## Crystals of three elements: calculated bulk modulus, shear modulus and c-axis lattice thermal conductivity at 300 K

Here are the bulk modulus, shear modulus and c-axis lattice thermal conductivity at 300 K I calculated for 12 crystals of three elements, using PBEsol as implemented in Quantum ESPRESSO 7.5.

| crystal | structure | bulk modulus (GPa) | shear modulus (GPa) | c-axis lattice thermal conductivity at 300 K (W/(m K)) |
|---|---|---|---|---|
| Li6NCl3 | P-3m1 | 38.8 | 27.6 | 1.65 |
| CaClF | P4/nmm | 59.1 | 29.7 | 1.93 |
| NaNbS2 | P6_3/mmc | 83.0 | 52.7 | 4.39 |
| GaAlP2 | P-4m2 | 86.3 | 49.2 | 42.17 |
| MgSiO3 | R-3c | 106.0 | 58.4 | 3.91 |
| NaScO2 | R-3m | 111.8 | 75.8 | 5.93 |
| Mg3BN3 | P4/mmm | 119.0 | 50.7 | 10.15 |
| LiAlO2 | R-3m | 147.6 | 107.2 | 10.00 |
| Al2CO | I-42d | 159.3 | 78.0 | 48.74 |
| YInN2 | I4_1/amd | 169.3 | 97.4 | 8.95 |
| Sc2InN3 | I4/mmm | 201.0 | 132.3 | 10.79 |
| Sc2AlN3 | P-3m1 | 225.7 | 160.3 | 21.62 |

The bulk modulus and the c-axis lattice thermal conductivity at 300 K broadly go together here, so that a higher bulk modulus usually comes with a higher c-axis lattice thermal conductivity at 300 K. YInN2 and GaAlP2 go against the trend. With a bulk modulus of 169.3 GPa, YInN2 lies above GaAlP2 at 86.3 GPa, while its c-axis lattice thermal conductivity at 300 K is lower, at 8.95 W/(m K) against 42.17 W/(m K). The 4 crystals that contain aluminium have a mean c-axis lattice thermal conductivity at 300 K of 30.63 W/(m K), while the others average 5.96 W/(m K).